**Computed elastic constant C11, transverse speed of sound and bulk modulus across crystals of space group P3m1**

The values below are elastic constant C11, transverse speed of sound and bulk modulus of 14 crystals of space group P3m1, computed with MACE-MPA-0 as implemented in MACE.

<table>
<tr><th>crystal</th><th>C11 (GPa)</th><th>transverse speed of sound (km/s)</th><th>bulk modulus (GPa)</th></tr>
<tr><td>TaSi5C6</td><td>386</td><td>5.0</td><td>205.5</td></tr>
<tr><td>TiCo6Si3Ge3</td><td>293</td><td>3.6</td><td>191.7</td></tr>
<tr><td>Al3NiIrRu</td><td>351</td><td>3.2</td><td>208.1</td></tr>
<tr><td>Al4Ga2As5P</td><td>128</td><td>3.0</td><td>79.5</td></tr>
<tr><td>Al8Sb3As3P2</td><td>110</td><td>2.9</td><td>71.5</td></tr>
<tr><td>Hf2Ge3SnO9</td><td>216</td><td>2.6</td><td>108.0</td></tr>
<tr><td>NaLiS2</td><td>45</td><td>2.3</td><td>26.1</td></tr>
<tr><td>NbWC</td><td>386</td><td>2.3</td><td>244.4</td></tr>
<tr><td>TiMnBiAs</td><td>114</td><td>2.3</td><td>68.2</td></tr>
<tr><td>Al7Si7Ge2</td><td>60</td><td>2.3</td><td>57.3</td></tr>
<tr><td>HgSiPN</td><td>133</td><td>2.1</td><td>96.2</td></tr>
<tr><td>NiPtSi</td><td>267</td><td>2.0</td><td>165.9</td></tr>
<tr><td>BeHg2SeS2</td><td>62</td><td>1.5</td><td>51.7</td></tr>
<tr><td>MnSnSbN</td><td>65</td><td>1.2</td><td>47.4</td></tr>
</table>

The bulk modulus ranges from 26.1 GPa for NaLiS2 to 244.4 GPa for NbWC. Crystals with a higher elastic constant C11 mostly have a higher bulk modulus as well, though not without exception. MnSnSbN has a higher elastic constant C11 than Al7Si7Ge2 (65 GPa against 60 GPa), yet its bulk modulus is lower: 47.4 GPa against 57.3 GPa.